This table contains calculated values of the elastic constant C12, elastic constant C13 and longitudinal speed of sound for 11 crystals of three elements. The calculations were made with r2SCAN+D3(BJ) in the unnamed plane-wave code.

\begin{tabular}{lrrrr}
\hline
crystal & structure & C12 (GPa) & C13 (GPa) & longitudinal speed of sound (km/s) \\
\hline
ZnSiN2 & P-6m2 & 224.0 & 149.7 & 7.911 \\
ScInN2 & P3m1 & 129.7 & 111.9 & 6.325 \\
MgTiO3 & R-3 & 149.8 & 95.6 & 8.923 \\
MgGeO3 & R-3 & 147.7 & 90.3 & 8.245 \\
MgSnO3 & R-3 & 132.3 & 88.3 & 7.020 \\
GaAlN2 & R-3m & 130.1 & 78.4 & 9.441 \\
BeSnP2 & I-42d & 55.7 & 53.7 & 6.234 \\
AgInTe2 & I-42d & 38.2 & 38.8 & 3.250 \\
In2AsP & R3m & 44.0 & 36.8 & 4.536 \\
NaNbO3 & R-3 & 108.8 & 36.5 & 5.934 \\
NaTaO3 & R-3 & 115.6 & 35.6 & 4.864 \\
\hline
\end{tabular}

A tendency is seen for the longitudinal speed of sound to be higher in crystals whose elastic constant C12 is higher. ZnSiN2 does not follow this tendency. Compared with GaAlN2, it has the higher elastic constant C12 (224.0 GPa against 130.1 GPa), but the lower longitudinal speed of sound (7.911 km/s against 9.441 km/s). The tendency is likewise not followed by NaTaO3 when compared with BeSnP2. With 115.6 GPa against 55.7 GPa, the elastic constant C12 of NaTaO3 is higher, while its longitudinal speed of sound of 4.864 km/s is lower than the longitudinal speed of sound of 6.234 km/s found for BeSnP2. A mean longitudinal speed of sound of 4.704 km/s is found for the 3 crystals that contain indium, compared with 7.322 km/s for the rest.